Collected here are the density of states near the Fermi level and work function of 6 films that contain palladium. None of the values is taken from experiment, since each was obtained in an LDA calculation with Quantum ESPRESSO.

| crystal | crystal structure | film | DOS within 0.2 eV of the Fermi level (states/eV per atom) | work function (eV) |
|---|---|---|---|---|
| Pd3Ir(10-10) | P-3m1 | 7.0 Å | 1.71 | 5.6 |
| InPd3(111) | Cu3Au type | 4.5 Å | 0.93 | 5.2 |
| CoPdO2(11-20) | R-3m | 4.2 Å | 0.84 | 5.0 |
| PdSb(10-10) | NiAs type | 3.5 Å | 0.74 | 5.2 |
| Cu3PdAs2(001) | P-4m2 | 5.9 Å | 0.70 | 5.1 |
| LaPd2As2(100) | I4/mmm | 12.7 Å | 0.39 | 4.1 |

On the whole, the density of states near the Fermi level is higher where the work function is larger, even if not every pair of crystals follows this pattern. One pair that departs from this trend is PdSb(10-10) and CoPdO2(11-20). Although the work function of PdSb(10-10) is larger (5.2 eV compared with 5.0 eV), its density of states near the Fermi level of 0.74 states/eV per atom is lower than the 0.84 states/eV per atom found for CoPdO2(11-20).